For this part of the report we calculated the elastic constant C33 and bulk modulus of 10 crystals that contain platinum using PET-OMat-S+D3(BJ) in UPET 0.3.1, and the results are collected in the table.

```
crystal              C33 (GPa)  bulk modulus (GPa)
PtSn2S6 (P-3m1)           29.2                  42
Pt2SnS6 (P-3m1)           34.3                  50
Zr2Pt2SiGe (R3m)         259.1                 161
ZrPt3S8 (P-3m1)           33.9                  46
CsPt2Te3 (R-3m)           22.0                  24
Pt3SnS8 (P-3m1)           47.4                  58
Hf2InPt2Sb (I-42d)       222.6                 149
Ti3Pt3SiGe2 (I-4m2)      219.9                 165
Pt4SeS7 (P3m1)            51.1                  63
HfPtS4 (P3m1)             41.1                  45
```

The highest elastic constant C33 we found belongs to Zr2Pt2SiGe, at 259.1 GPa. The lowest belongs to CsPt2Te3, at 22.0 GPa. Crystals with a higher elastic constant C33 mostly also have a higher bulk modulus.

One case that goes against this is Zr2Pt2SiGe compared with Ti3Pt3SiGe2. With an elastic constant C33 of 259.1 GPa against 219.9 GPa, Zr2Pt2SiGe has the higher elastic constant C33, but its bulk modulus of 161 GPa is lower than the 165 GPa of Ti3Pt3SiGe2. On average, the elastic constant C33 is 39.5 GPa for the 6 crystals that contain sulfur and 180.9 GPa for the rest.